For 16 crystals with the fcc structure, the following table gives the shear modulus, density, elastic constant C11 and mean nearest-neighbour distance. These values come from calculations with CHGNet 0.3.0, carried out in the chgnet package.

| crystal | shear modulus (GPa) | density (g/cm³) | C11 (GPa) | mean nearest-neighbour distance (Å) |
|---|---|---|---|---|
| Ir | 76.3 | 21.9 | 432 | 2.7411 |
| Pt | 27.4 | 20.6 | 256 | 2.8118 |
| Au | 7.7 | 18.0 | 115 | 2.9498 |
| Hf | 10.3 | 13.2 | 115 | 3.1636 |
| Ru | 43.9 | 12.0 | 304 | 2.7033 |
| Rh | 56.0 | 12.0 | 273 | 2.7201 |
| Pd | 30.6 | 11.4 | 183 | 2.7953 |
| Ag | 16.8 | 10.0 | 88 | 2.9409 |
| Co | 45.8 | 9.1 | 146 | 2.4781 |
| Ni | 68.7 | 9.1 | 269 | 2.4773 |
| Cu | 31.1 | 8.9 | 189 | 2.5576 |
| Ac | 4.3 | 8.3 | 27 | 4.0057 |
| Ti | 6.0 | 4.6 | 88 | 2.9106 |
| Y | 8.5 | 4.5 | 43 | 3.5976 |
| Sc | 11.2 | 3.0 | 56 | 3.2669 |
| Al | 9.4 | 2.7 | 61 | 2.8590 |

The shear modulus ranges from 4.3 GPa for Ac up to 76.3 GPa for Ir, so these two crystals mark the lowest and the highest shear modulus in the table. The table suggests that the shear modulus follows the elastic constant C11 in the same direction, so that a higher elastic constant C11 generally goes along with a higher shear modulus. Au and Sc run against this tendency. Au has the higher elastic constant C11 (115 GPa against 56 GPa), while its shear modulus of 7.7 GPa is lower than the 11.2 GPa of Sc.